## Results for sheets that contain tungsten: density of states near the Fermi level and work function

We ran PBE calculations in VASP 6.6.1 for 9 sheets that contain tungsten. The table gives the resulting density of states near the Fermi level and work function for each of them.

```json
[
  {"crystal": "PtWTe4", "DOS within 0.2 eV of the Fermi level (states/eV per atom)": 0.778, "work function (eV)": 4.2},
  {"crystal": "ReWTe4", "DOS within 0.2 eV of the Fermi level (states/eV per atom)": 0.335, "work function (eV)": 4.4},
  {"crystal": "WMoTe4", "DOS within 0.2 eV of the Fermi level (states/eV per atom)": 0.171, "work function (eV)": 4.5},
  {"crystal": "TaWSe4", "DOS within 0.2 eV of the Fermi level (states/eV per atom)": 0.545, "work function (eV)": 5.4},
  {"crystal": "Ti2WSn2Se10", "DOS within 0.2 eV of the Fermi level (states/eV per atom)": 0.402, "work function (eV)": 5.4},
  {"crystal": "TiWSe4", "DOS within 0.2 eV of the Fermi level (states/eV per atom)": 0.515, "work function (eV)": 5.5},
  {"crystal": "HfWSe4", "DOS within 0.2 eV of the Fermi level (states/eV per atom)": 0.520, "work function (eV)": 5.5},
  {"crystal": "ZrWSe4", "DOS within 0.2 eV of the Fermi level (states/eV per atom)": 0.498, "work function (eV)": 5.5},
  {"crystal": "TaWSe2S2", "DOS within 0.2 eV of the Fermi level (states/eV per atom)": 0.534, "work function (eV)": 5.6}
]
```

The largest work function in the table belongs to TaWSe2S2, with 5.6 eV, and the smallest to PtWTe4, with 4.2 eV. In this table, the density of states near the Fermi level and the work function show no clear relation. The mean work function is 5.5 eV for the 6 crystals that contain selenium and 4.4 eV for all others.